**Crystals that contain hafnium: calculated volume per atom, elastic constant C11, Young's modulus and Debye temperature**

For 8 crystals that contain hafnium we collect here the volume per atom, elastic constant C11, Young's modulus and Debye temperature, obtained from calculations with PET-MAD-S 1.6 in UPET 0.3.1.

```
crystal	structure	volume per atom (Å³)	C11 (GPa)	Young's modulus (GPa)	elastic Debye temperature (K)
Hf3Ru2	P6_3/m	19.473	176.14	87.34	197.35
Hf2Zn	I4/mmm	19.417	156.80	116.29	237.49
Hf3Ge3N8	R3	13.260	194.01	67.69	250.09
HfSiS	P4/nmm	16.561	247.88	221.28	434.74
Hf4CN3	Pm-3m	11.850	552.03	383.62	490.83
Hf3TaC4	Pm-3m	12.074	539.09	411.47	516.02
HfNbC2	P4/mmm	11.754	489.28	431.71	596.34
HfTiCN	P4/mmm	11.005	458.20	415.46	624.05
```

The volume per atom and the Debye temperature broadly run against each other: where the volume per atom is larger, the Debye temperature is usually lower. The tendency breaks down for HfSiS and Hf3Ge3N8: HfSiS has the larger volume per atom of the two (16.561 Å³ against 13.260 Å³), yet its Debye temperature (434.74 K) is higher than that of Hf3Ge3N8 (250.09 K). The Debye temperature spans a range from 197.35 K for Hf3Ru2 to 624.05 K for HfTiCN.